**Formation energy, bulk modulus, mean nearest-neighbour distance and density for a set of crystals that contain antimony**

The data set covers 8 crystals that contain antimony. For each of them it gives the formation energy, bulk modulus, mean nearest-neighbour distance and density, calculated with PBEsol using SIESTA.

```
crystal   structure  formation energy (eV/atom)  bulk modulus (GPa)  mean nearest-neighbour distance (Å)  density (g/cm³)
TaNbSb2        Imm2                     -0.0447               142.8                                2.784            10.26
BaSb2        P6/mmm                     -0.7032                36.7                                3.238             6.00
AlSb      NiAs type                     -0.0084                65.5                                2.860             5.29
In2AuSb3      P-3m1                      0.0117                57.5                                2.901             8.32
Tl4Bi3Sb     I4/mmm                     -0.0167                45.5                                3.360            10.88
AlInSbN        P3m1                     -0.0712                69.2                                2.171             5.30
MnAuSb        I-4m2                      0.1926                97.5                                2.755             9.64
AlIn2Sb3      I-4m2                     -0.0903                46.6                                2.757             5.22
```

As a tendency, mean nearest-neighbour distance drops as bulk modulus grows. Entries with a higher bulk modulus generally show a smaller mean nearest-neighbour distance. For TaNbSb2 and AlInSbN the tendency is reversed: bulk modulus 142.8 GPa against 69.2 GPa, mean nearest-neighbour distance 2.784 Å against 2.171 Å, so TaNbSb2 has the higher bulk modulus but the larger mean nearest-neighbour distance.